Runs in the unnamed plane-wave code with r2SCAN gave the band gaps of the 7 crystals that contain gallium listed in the table. The calculations started from structures already relaxed with PBEsol. Unlike the other columns, the mean atomic mass followed directly from the formula.

| crystal | structure | mean atomic mass (u) | band gap (eV) |
|---|---|---|---|
| AlGaO3 | R3c | 28.94 | 4.71 |
| YAl2Ga2N5 | R3m | 35.24 | 1.12 |
| GaInAsN | Pmc2_1 | 68.37 | 0.00 |
| AlGa4P2N3 | R3m | 40.98 | 0.00 |
| Rb4VGaF12 | P-3m1 | 38.36 | 1.42 |
| Ga2AsN | R3m | 57.09 | 0.00 |
| AlGaInAs3 | C222_1 | 72.72 | 1.10 |

In most cases, a crystal with a higher mean atomic mass showed a smaller band gap. One case ran the other way: AlGaInAs3, with the higher mean atomic mass (72.72 u against 40.98 u for AlGa4P2N3), had a band gap of 1.10 eV, larger than the 0.00 eV of AlGa4P2N3. The mean band gap was 0.28 eV among the 4 crystals that contain nitrogen and 2.41 eV among the rest.